Using GPAW 26.7.0 with r2SCAN, we computed the minimum direct gap and effective electron mass for a set of 7 crystals of two elements, listed in the table that follows. All calculations start from structures relaxed earlier with rev-vdW-DF2. The mean atomic mass in the table is not a calculated result but follows directly from each formula.

| crystal | structure | minimum direct gap (eV) | mean atomic mass (u) | electron mass (mₑ) |
|---|---|---|---|---|
| BN | P6_3/mmc | 4.127 | 12.41 | 0.54 |
| WS2 | P6_3/mmc | 1.929 | 82.65 | 0.53 |
| WSe2 | P6_3/mmc | 1.642 | 113.93 | 0.48 |
| GeS | Pnma | 1.361 | 52.34 | 0.27 |
| PbSe | Cmcm | 1.099 | 143.09 | 0.15 |
| GeC | P6_3/mmc | 0.713 | 42.32 | 0.13 |
| SnSe | Cmcm | 0.546 | 98.84 | 0.20 |

The minimum direct gap and the effective electron mass follow each other fairly well. A larger minimum direct gap usually means a larger effective electron mass. Not every crystal fits, though. PbSe has a minimum direct gap of 1.099 eV against 0.546 eV for SnSe, but its effective electron mass, at 0.15 mₑ, is smaller than the 0.20 mₑ of SnSe. Among these crystals, BN has the largest effective electron mass, at 0.54 mₑ, while GeC has the smallest effective electron mass, at 0.13 mₑ.